# Calculated minimum direct gap, density and formation energy for crystals of space group R3m

Using VASP at the rev-vdW-DF2 level, we computed the minimum direct gap, density and formation energy of 13 crystals of space group R3m. The table collects these results. The column with the mean atomic mass comes straight from the formula, not from the calculations.

| crystal | mean atomic mass (u) | minimum direct gap (eV) | density (g/cm³) | formation energy (eV/atom) |
|---|---|---|---|---|
| Bi3SbTe6 | 151 | 0.17 | 7.3 | −0.2010 |
| YbGeBiCl | 123 | 0.75 | 7.1 | −1.0306 |
| GeBi2Se4 | 115 | 0.35 | 7.0 | −0.3233 |
| ScGeBiTe4 | 120 | 0.81 | 6.5 | −0.5309 |
| HgPb3Te4 | 167 | 0.57 | 6.4 | −0.1138 |
| As2TeO2 | 62 | 0.59 | 6.0 | −0.4170 |
| AlInO3 | 38 | 2.38 | 5.7 | −2.4744 |
| ZnSnTe2 | 110 | 0.59 | 5.5 | −0.2322 |
| GeSe | 76 | 0.44 | 5.4 | −0.2603 |
| NaGaTe2 | 87 | 0.45 | 4.5 | −0.2924 |
| Ga2PF | 47 | 0.87 | 4.3 | −0.9984 |
| Ga2PBr | 63 | 1.48 | 3.9 | −0.3385 |
| AlBN2 | 16 | 4.00 | 3.3 | −1.1026 |

The formation energy ranges from −2.4744 eV/atom for AlInO3 to −0.1138 eV/atom for HgPb3Te4. In most cases, the crystal with the higher formation energy has the smaller minimum direct gap. Compare HgPb3Te4 with GeBi2Se4. Although HgPb3Te4 has the higher formation energy of the two (−0.1138 eV/atom against −0.3233 eV/atom), its minimum direct gap of 0.57 eV is larger than the 0.35 eV of GeBi2Se4. Split the table into the 6 crystals that contain tellurium and the rest. The mean formation energy is −0.2979 eV/atom in the first group and −0.9326 eV/atom in the second.